### Table of maximum zone-centre phonon frequency without LO shift and minimum optical phonon frequency for crystals of space group P4/mmm

Using UPET, the maximum zone-centre phonon frequency without LO shift and minimum optical phonon frequency of 17 crystals of space group P4/mmm were calculated with PET-OMat-S. The results are tabulated below.

| crystal | max. phonon at Γ, no LO shift (cm⁻¹) | min. optical phonon at Γ (cm⁻¹) |
|---|---|---|
| TiAl5Ir | 362.0 | 139.64 |
| WMo | 262.2 | 74.05 |
| AlCuMo2 | 335.6 | 117.24 |
| TiAgPt2 | 187.9 | 84.42 |
| Ti6AlGaC2 | 701.5 | 148.66 |
| TiNbAl2Co4 | 385.9 | 165.81 |
| Ga3Co2Ir | 257.0 | 80.15 |
| LaYSc2O6 | 802.7 | -284.76 |
| Al4CuPd | 335.3 | 67.53 |
| MnFe6Co | 313.0 | 169.15 |
| WSi2 | 488.3 | 199.97 |
| MgZn2Ni | 230.6 | 130.82 |
| La2TiBiO6 | 683.3 | -248.76 |
| NiCu2Ru | 248.6 | 164.44 |
| TiTaAl2 | 304.9 | 128.05 |
| LaGa5Fe | 233.3 | 53.33 |
| Ga2Ag | 219.3 | 40.09 |

The minimum optical phonon frequency ranges from -284.76 cm⁻¹ for LaYSc2O6 to 199.97 cm⁻¹ for WSi2. The maximum zone-centre phonon frequency without LO shift and the minimum optical phonon frequency do not appear to be related in any clear way here. A mean minimum optical phonon frequency of -160.06 cm⁻¹ is found for the 3 crystals that contain lanthanum. For the others, the mean is 122.14 cm⁻¹. The structure is not stable in this form wherever an imaginary phonon frequency is found. In the table, these frequencies are given as negative numbers.